# Crystals with the rock-salt structure, computed Debye temperature, shear modulus, lattice parameter a and minimum direct gap

Calculations with LAK in VASP were carried out for 8 crystals with the rock-salt structure. The table gives the resulting Debye temperature, shear modulus, lattice parameter a and minimum direct gap.

| crystal | elastic Debye temperature (K) | shear modulus (GPa) | a (Å) | minimum direct gap (eV) |
|---|---|---|---|---|
| NaCl | 370.5 | 21.88 | 5.547 | 6.241 |
| NaBr | 290.6 | 22.29 | 5.872 | 5.327 |
| GeTe | 275.4 | 38.58 | 6.109 | 0.211 |
| LaP | 335.5 | 47.52 | 6.127 | 0.685 |
| ZnO | 518.0 | 75.33 | 4.325 | 2.918 |
| GaN | 619.7 | 115.17 | 4.251 | 3.446 |
| MgO | 967.5 | 138.53 | 4.203 | 5.946 |
| ScN | 921.8 | 170.00 | 4.530 | 1.542 |

MgO shows the highest Debye temperature, 967.5 K, whereas GeTe shows the lowest, 275.4 K. In most cases, a crystal with a larger lattice parameter a has a lower Debye temperature. The tendency does not hold for LaP and NaBr. Although the lattice parameter a of LaP is larger (6.127 Å, compared with 5.872 Å), its Debye temperature of 335.5 K is higher than the 290.6 K of NaBr. For GaN and MgO the lattice parameter a is 4.251 Å and 4.203 Å, nearly equal, whereas the Debye temperature is clearly different, 619.7 K and 967.5 K.